Crystals that contain magnesium: band gap, net spin moment per atom and formation energy

Using PBEsol as implemented in VASP, we obtain the band gap, net spin moment per atom and formation energy of 6 crystals that contain magnesium, shown in the table. Unlike the other columns, the mean atomic mass comes directly from the formula rather than from the calculations.

```
crystal,band gap (eV),net moment per atom (μB),mean atomic mass (u),formation energy (eV/atom)
Mg3CoO4 (Pm),0.66,0.0,24,-2.1666
CaMgCrO4 (I4mm),0.00,0.0,26,-2.3796
Mg2Mn3AlS8 (R-3m),0.00,0.5,35,-0.8678
MgCo2O3 (Cmc2_1),0.00,1.0,32,-1.3244
MgMnO3 (cubic perovskite),0.00,0.6,25,-1.7891
Mg2CdCuO4 (Pm),0.00,0.1,36,-1.6549
```

Of all crystals listed, Mg2Mn3AlS8 shows the highest formation energy, at -0.8678 eV/atom, while CaMgCrO4 shows the lowest, at -2.3796 eV/atom. The formation energy mostly increases along with the net spin moment per atom: a larger net spin moment per atom usually comes with a higher formation energy. Compared with Mg2Mn3AlS8, MgCo2O3 has a larger net spin moment per atom (1.0 μB against 0.5 μB) but a lower formation energy (-1.3244 eV/atom against -0.8678 eV/atom), contrary to the trend.